For 18 crystals of space group P-6m2 that contain germanium, we calculated the formation energies with r2SCAN in GPAW 26.7.0, and the results are listed in the table. The mean atomic mass follows from the formula of each crystal and was not calculated.

```
crystal,mean atomic mass (u),formation energy (eV/atom)
HfCo6Si2Ge4,67.6,-0.28
HfCo6Si3Ge3,64.2,-0.34
BaAlGe,79.0,-0.56
Ni4SiGe,55.9,-0.34
TiMoSiGe,61.1,-0.28
Ru3Ge2,89.7,0.07
ZnAl2GeO6,28.8,-2.14
Ti4AlGeC2,39.4,-0.87
SrScGeH,51.6,-0.68
CaHgGeSb2,111.4,-0.22
BaScGeH,64.0,-0.67
SiGeO4,27.5,-2.23
In2CdGeO6,51.1,-1.48
ZnIn2GeO6,46.4,-1.63
Ge3Sn,84.1,0.06
Pd8SiGe3,91.4,-0.40
Pt4SiGe,146.8,-0.32
Pt8SiGe3,150.6,-0.29
```

In most cases, going to a crystal with a higher formation energy also brings a higher mean atomic mass. TiMoSiGe and Pd8SiGe3 run against this: TiMoSiGe has the higher formation energy (−0.28 eV/atom against −0.40 eV/atom), yet its mean atomic mass is lower (61.1 u against 91.4 u). Ru3Ge2 and Pt8SiGe3 form another exception. Ru3Ge2 has the higher formation energy (0.07 eV/atom against −0.29 eV/atom), yet its mean atomic mass is lower, with 89.7 u compared with 150.6 u for Pt8SiGe3. The formation energy runs from −2.23 eV/atom for SiGeO4 up to 0.07 eV/atom for Ru3Ge2. It helps to group the crystals. Those that contain oxygen, 4 in all, have a mean formation energy of −1.87 eV/atom, while the others come to −0.37 eV/atom.